## Tin-doped crystals and their calculated substitution energy and change in volume per atom

Each of the 11 tin-doped crystals in the table was calculated with r2SCAN using the unnamed code, and the columns give their substitution energy and change in volume per atom.

| crystal | crystal structure | defect | substitution energy (eV) | change in volume (%) |
|---|---|---|---|---|
| Th3Tl5 | Cmcm | Sn-doped, cell of 32 atoms | -0.5 | -0.140 |
| GeTe | R3m | Sn-doped, cell of 54 atoms | -0.4 | 0.710 |
| Cs3Sb2Br9 | P-3m1 | Sn-doped, cell of 28 atoms | -0.1 | -0.922 |
| GaTe | rock salt | Sn-doped, cell of 54 atoms | 0.3 | 1.000 |
| Pb2SeS | P4/mmm | Sn-doped, cell of 32 atoms | 0.5 | 0.213 |
| LuGa5Co | P4/mmm | Sn-doped, cell of 28 atoms | 0.8 | 1.819 |
| Ga7Sb6As | R3m | Sn-doped, cell of 42 atoms | 0.9 | -0.022 |
| MnAl2Si | P6_3/mmc | Sn-doped, cell of 32 atoms | 1.3 | 1.571 |
| MgGaInO4 | R3m | Sn-doped, cell of 28 atoms | 1.4 | 1.024 |
| AlGa2As2P | P3m1 | Sn-doped, cell of 24 atoms | 1.9 | 2.164 |
| Al8SbAs7 | C2 | Sn-doped, cell of 32 atoms | 2.0 | 1.633 |

If the crystals are compared in pairs, the one with the higher substitution energy mostly has the larger change in volume per atom too. Sn-doped Ga7Sb6As and Sn-doped GaTe show that the rule can fail. The substitution energy is higher for Sn-doped Ga7Sb6As (0.9 eV) than for Sn-doped GaTe (0.3 eV), whereas the change in volume per atom is smaller for Sn-doped Ga7Sb6As (-0.022 %) than for Sn-doped GaTe (1.000 %). All defects are taken to be neutral. Their energies are given for atoms exchanged with the pure elements.